### Computed volume per atom and density, crystals of the CsCl type

For 16 crystals of the CsCl type, the table gives the volume per atom and density as calculated with RPBE in VASP. The mean atomic mass needs no calculation, since the formula fixes it.

```
crystal	volume per atom (Å³)	mean atomic mass (u)	density (g/cm³)
LiF	8.8	13	2.46
AlFe	12.1	41	5.69
AlNi	12.4	43	5.74
ZnCu	13.6	64	7.87
CuPd	14.1	85	9.99
AlP	15.4	29	3.13
TiAl	16.6	37	3.75
GaF	16.9	44	4.36
InPd	18.6	111	9.88
ScAl	19.8	36	3.01
NaCl	23.2	29	2.10
BiS	23.9	121	8.39
PbS	25.3	120	7.84
PbSe	28.1	143	8.44
YSb	28.4	105	6.17
PbTe	33.3	167	8.35
```

In most cases, a higher mean atomic mass goes together with a larger volume per atom. The tendency does not hold for ZnCu and NaCl. With 64 u against 29 u, ZnCu has the higher mean atomic mass, yet its volume per atom (13.6 Å³) is smaller than that of NaCl (23.2 Å³). CuPd and ScAl likewise go against it. With 85 u, CuPd has a higher mean atomic mass than ScAl with 36 u, yet the volume per atom of CuPd (14.1 Å³) is smaller than that of ScAl (19.8 Å³). Along PbS 25.3 Å³, PbSe 28.1 Å³, PbTe 33.3 Å³, where one element moves down its group, the volume per atom rises step by step. The volume per atom ranges from 8.8 Å³ for LiF to 33.3 Å³ for PbTe.